# Crystals of space group R3m and their calculated Debye temperature, elastic constant C44, maximum zone-centre phonon frequency without LO shift and elastic constant C12

We calculated the Debye temperature, elastic constant C44, maximum zone-centre phonon frequency without LO shift and elastic constant C12 of 14 crystals of space group R3m with PET-OMAD-S as implemented in UPET, and the table that follows reports the values obtained.

| crystal | elastic Debye temperature (K) | C44 (GPa) | max. phonon at Γ, no LO shift (cm⁻¹) | C12 (GPa) |
|---|---|---|---|---|
| Hg5Te4Se | 125 | 9.71 | 160 | 34 |
| ZnHg7Te5Se3 | 137 | 11.20 | 181 | 35 |
| AlGa2In2As5 | 275 | 25.87 | 354 | 39 |
| In4SbP3 | 232 | 17.17 | 317 | 40 |
| Al3InAs4 | 313 | 27.74 | 367 | 42 |
| AlIn4P5 | 313 | 28.59 | 427 | 46 |
| Mg2Cd6Se5S3 | 287 | 37.47 | 291 | 47 |
| Be4CdS5 | 494 | 37.60 | 640 | 49 |
| Al4Ga3As2P5 | 415 | 36.85 | 456 | 50 |
| AlBSbP | 440 | 42.62 | 669 | 52 |
| Al3InP4 | 418 | 32.64 | 451 | 53 |
| YSc3In3N7 | 582 | 91.32 | 613 | 110 |
| TaNbVC2 | 492 | 92.53 | 681 | 119 |
| HfTi3CN3 | 705 | 193.28 | 671 | 121 |

Within the table, TaNbVC2 has the highest maximum zone-centre phonon frequency without LO shift, at 681 cm⁻¹, while Hg5Te4Se has the lowest, at 160 cm⁻¹. The Debye temperature and the maximum zone-centre phonon frequency without LO shift broadly rise together: crystals whose Debye temperature is higher usually also have a higher maximum zone-centre phonon frequency without LO shift. An exception to the trend appears when YSc3In3N7 is compared with AlBSbP. The Debye temperature of YSc3In3N7, 582 K, is higher than that of AlBSbP, 440 K, and still its maximum zone-centre phonon frequency without LO shift is lower, 613 cm⁻¹ against 669 cm⁻¹. It should be kept in mind that such calculations cannot tell whether each of these crystals can be made, and several are known only on paper.